## Mean nearest-neighbour distance and surface energy computed for films that contain tungsten

Below are calculated values of the mean nearest-neighbour distance and surface energy for 11 films that contain tungsten, obtained with PBE in GPAW.

| crystal | crystal structure | film | mean nearest-neighbour distance (Å) | surface energy (J/m²) |
|---|---|---|---|---|
| W5Mo2(001) | C2/m | 10.5 Å | 2.644 | 3.384 |
| W2B(101) | I4/mcm | 5.4 Å | 2.302 | 3.356 |
| W3Mo4(001) | C2/m | 5.2 Å | 2.568 | 3.192 |
| TiW5(010) | Cmmm | 20.2 Å | 2.713 | 3.167 |
| WMoC(010) | Pna2_1 | 9.1 Å | 2.080 | 3.068 |
| Ta2WMo3(010) | Amm2 | 6.9 Å | 2.731 | 2.832 |
| NbWMo(001) | Cmcm | 11.4 Å | 2.717 | 2.793 |
| Ta2WMoSi8(010) | Cmm2 | 4.0 Å | 2.512 | 2.129 |
| WSiC2(11-20) | P3m1 | 6.2 Å | 1.891 | 1.941 |
| WPb2(0001) | P6_222 | 12.7 Å | 2.891 | 0.410 |
| WAs(10-10) | wurtzite | 10.5 Å | 2.536 | -0.372 |

We see no clear connection between the mean nearest-neighbour distance and the surface energy among these crystals. Of all the crystals listed, WPb2(0001) has the largest mean nearest-neighbour distance (2.891 Å) and WSiC2(11-20) the smallest (1.891 Å). Although the mean nearest-neighbour distance is almost identical for Ta2WMoSi8(010) (2.512 Å) and WAs(10-10) (2.536 Å), the surface energy is 2.129 J/m² for the former and -0.372 J/m² for the latter.